# Defect formation energy, outward shift of the neighbours, gap between filled and empty levels and maximum shift of a host atom of point defects in crystals that contain selenium

The table below lists the defect formation energy, outward shift of the neighbours, gap between filled and empty levels and maximum shift of a host atom of 8 point defects in crystals that contain selenium, all calculated with r2SCAN in VASP 6.6.1.

```
crystal      crystal structure                                                      defect  defect formation energy (eV)  mean outward shift of neighbours (Å)  gap between filled and empty levels (eV)  max. shift of a host atom (Å)
SnPbSeS                   Pmm2                         Pb-on-Sn antisite, cell of 32 atoms                         -0.54                                  0.03                                       0.0                          0.237
Zn6TeSe3S2                P3m1            S-on-Se antisite (site 1 of 3), cell of 36 atoms                         -0.22                                 -0.09                                       0.8                          0.104
Pb2SeS                  P4/mmm                          Se-on-S antisite, cell of 32 atoms                         -0.06                                  0.05                                       0.5                          0.050
Pb6SeS5                   P2/m            Se-on-S antisite (site 3 of 3), cell of 24 atoms                          0.00                                  0.05                                       0.6                          0.052
Ge4Te3Se                    Cm                  Te vacancy (site 2 of 2), cell of 23 atoms                          1.84                                 -0.42                                       0.4                          2.050
SnPb4Te3Se2                R3m                  Pb vacancy (site 2 of 4), cell of 29 atoms                          1.85                                  0.12                                       0.0                          0.211
Zr2Sn2Se3S5                 Cm  Se-on-Sn antisite (next to 5 S and 1 Se), cell of 24 atoms                          2.24                                 -0.04                                       0.3                          0.213
Zn5HgSe6                    Pm                  Se vacancy (site 2 of 6), cell of 23 atoms                          3.99                                 -0.20                                       1.2                          0.801
```

As a rough guide, the crystals whose maximum shift of a host atom is larger are mostly the ones whose outward shift of the neighbours is smaller. The tendency does not hold for the Pb-on-Sn antisite in SnPbSeS and the S-on-Se antisite in Zn6TeSe3S2. Although the Pb-on-Sn antisite in SnPbSeS has a larger maximum shift of a host atom (0.237 Å against 0.104 Å), its outward shift of the neighbours (0.03 Å) is larger than that of the S-on-Se antisite in Zn6TeSe3S2 (-0.09 Å).

If you separate out the 5 crystals that contain sulfur, their mean maximum shift of a host atom is 0.131 Å, compared with 1.021 Å for the rest. The maximum shift of a host atom ranges from 0.050 Å for the Se-on-S antisite in Pb2SeS up to 2.050 Å for the Te vacancy in Ge4Te3Se. We treat the defects as neutral, and the energies assume atoms are exchanged with the pure elements.